Calculated density, effective hole mass and mean nearest-neighbour distance for crystals of three elements

The table lists density, effective hole mass and mean nearest-neighbour distance for 6 crystals of three elements. All values were calculated at the LDA+U level with Quantum ESPRESSO 7.5.

```
crystal   structure  density (g/cm³)  hole mass (mₑ)  mean nearest-neighbour distance (Å)
MgZnTe2      P6_3mc            4.826           0.287                                2.644
MgZnSe2      P6_3mc            4.380           0.335                                2.448
MgZn3Se4       P3m1            4.936           0.292                                2.428
MgZn3S4        P3m1            3.721           0.467                                2.311
TiSiO4       I4_1md            4.344           1.503                                1.779
Zn2SiO4      spinel            5.639           1.064                                1.773
```

Crystals with a larger mean nearest-neighbour distance tend to have a smaller effective hole mass. MgZnSe2 departs from the tendency relative to MgZn3Se4: mean nearest-neighbour distance 2.448 Å against 2.428 Å, effective hole mass 0.335 mₑ against 0.292 mₑ. Its effective hole mass is thus larger although its mean nearest-neighbour distance is larger.